### Density of states near the Fermi level, formation energy and mean nearest-neighbour distance for a set of crystals of space group C2/m

The density of states near the Fermi level, formation energy and mean nearest-neighbour distance were calculated for 10 crystals of space group C2/m. The method is PBE. The program is VASP. Mean atomic mass is fixed by the formula. It is not an output of the calculations.

| crystal | DOS within 0.2 eV of the Fermi level (states/eV per atom) | mean atomic mass (u) | formation energy (eV/atom) | mean nearest-neighbour distance (Å) |
|---|---|---|---|---|
| AlSn | 0.5 | 72.85 | 0.15 | 2.820 |
| PbBi | 0.6 | 208.09 | 0.09 | 3.195 |
| Hg4SeS3 | 0.5 | 122.19 | 0.03 | 2.766 |
| CoNi3Pt2 | 1.3 | 104.20 | −0.05 | 2.558 |
| Al4Cu | 0.4 | 34.29 | −0.05 | 2.692 |
| CrFeB8 | 0.1 | 19.43 | −0.23 | 1.782 |
| HfWSi4 | 0.3 | 79.11 | −0.33 | 2.655 |
| Al5Cu4Pt | 0.2 | 58.42 | −0.39 | 2.486 |
| HfV3C4 | 0.5 | 47.42 | −0.55 | 2.076 |
| MgZn2Hg2O5 | 0.1 | 63.62 | −1.02 | 2.158 |

- The formation energy ranges from −1.02 eV/atom for MgZn2Hg2O5 to 0.15 eV/atom for AlSn.
- Crystals with a higher formation energy mostly have a larger mean nearest-neighbour distance.
- One exception is CrFeB8. It has a higher formation energy than Al5Cu4Pt (−0.23 eV/atom against −0.39 eV/atom), but a smaller mean nearest-neighbour distance (1.782 Å against 2.486 Å).